Computed volume per atom and formation energy for crystals that contain iron

We calculated the volume per atom and formation energy of 13 crystals that contain iron with PBE+U in VASP 6.6.1. The results are collected in the table. Mean atomic masses are obtained from the chemical formula, not from the calculations.

```
crystal      structure  mean atomic mass (u)  volume per atom (Å³)  formation energy (eV/atom)
Rb2ZrFe3F12       C2/m                  36.5                  18.0                       −3.13
Sr6V3FeO14        Amm2                  39.9                  13.1                       −2.87
Ba6Y2Fe4O15         C2                  54.3                  16.9                       −2.79
Ta2MnFeO8           Cm                  50.1                  11.5                       −2.71
Lu2Fe2O5          Pbam                  60.2                  11.8                       −2.69
LuFeMo2O8           P1                  45.9                  12.2                       −2.41
Ta2Fe4O9            P1                  48.6                  11.7                       −2.39
VFeBO4            Pnma                  25.9                  10.4                       −2.38
Ga2Fe2Sb2O9       Pbam                  42.6                  13.7                       −1.91
Rb2Fe2As2O7       Imm2                  41.9                  20.4                       −1.82
NaFe5O8           R-3m                  30.7                  11.1                       −1.71
Na6Fe2O5      P4_2/mnm                  25.4                  16.0                       −1.50
Cs2Rb2Fe3O5        P-1                  57.0                  22.2                       −1.42
```

A plot of the mean atomic mass against the volume per atom would show no clear trend for this set. Of the crystals in the table, 3 contain rubidium. Their mean volume per atom is 20.2 Å³, while the others average 12.8 Å³.